Here are 9 crystals of space group R-3, each with its mean nearest-neighbour distance and elastic constant C12. None of these numbers is measured. They come from PET-OMat-S calculations that I ran in UPET.

```
crystal,mean nearest-neighbour distance (Å),C12 (GPa)
Ti3CN,2.10,132.6
TiFeBi2O6,2.09,100.7
Li8TaO6,1.94,76.4
ZnGeO3,1.92,140.2
ZnSiO3,1.83,146.5
Li2TaSbO6,1.98,48.6
CdCoC2S6,1.88,41.3
NbAl10Co,2.71,57.7
ZnSnO3,2.06,130.7
```

- The largest mean nearest-neighbour distance in the table belongs to NbAl10Co, at 2.71 Å, and the smallest to ZnSiO3, at 1.83 Å.
- Knowing the mean nearest-neighbour distance of a crystal in this table does not help much in guessing its elastic constant C12.
- The mean nearest-neighbour distance barely separates Li8TaO6 (1.94 Å) from ZnGeO3 (1.92 Å). The elastic constant C12 does, at 76.4 GPa against 140.2 GPa.